# Point defects in crystals that contain cobalt: maximum atomic spin moment and density of states near the Fermi level

Here are 12 point defects in crystals that contain cobalt with their maximum atomic spin moment and density of states near the Fermi level. The values come from PBEsol calculations run in GPAW.

| crystal | crystal structure | defect | max. spin moment of an atom (μB) | DOS within 0.4 eV of the Fermi level (states/eV per atom) |
|---|---|---|---|---|
| CoO | R-3m | O vacancy, cell of 27 atoms | 2.3 | 0.92 |
| CoSi | CsCl type | 12.5% Pt | 0.4 | 0.75 |
| AlCo | CsCl type | 25% Ni | 0.2 | 0.53 |
| AlFe3Co2 | P4/mmm | C interstitial, cell of 25 atoms | 2.6 | 0.88 |
| FeCoNiPt | Pmmm | 12.5% Cu | 2.9 | 0.82 |
| Al2CoNi | P4/mmm | 25% Pt | 0.6 | 0.50 |
| CoSi2 | R-3m | Co-on-Si antisite, −2.25% biaxial strain in the (111) plane, cell of 24 atoms | 0.0 | 0.40 |
| FeCo | CsCl type | Mo-doped, cell of 32 atoms | 2.7 | 1.04 |
| Fe2CoNiB4 | Pm | 12.5% Ga | 0.4 | 0.48 |
| Al2CoAg | P4/mmm | 6.25% Ge, −2.4% biaxial strain in the (001) plane | 0.5 | 0.40 |
| TaNbCo4 | F-43m | Mn-doped, cell of 24 atoms | 1.3 | 1.42 |
| Fe2Co3Cu3 | P-4m2 | 8.33% Ni | 2.6 | 0.80 |

Broadly, the crystals with a larger maximum atomic spin moment are the ones with a higher density of states near the Fermi level, though there are exceptions. It doesn't hold for FeCoNiPt with 12.5% Cu and Mn-doped TaNbCo4. With 2.9 μB against 1.3 μB, FeCoNiPt with 12.5% Cu has the larger maximum atomic spin moment of the two, yet its density of states near the Fermi level (0.82 states/eV per atom) is lower than that of Mn-doped TaNbCo4 (1.42 states/eV per atom).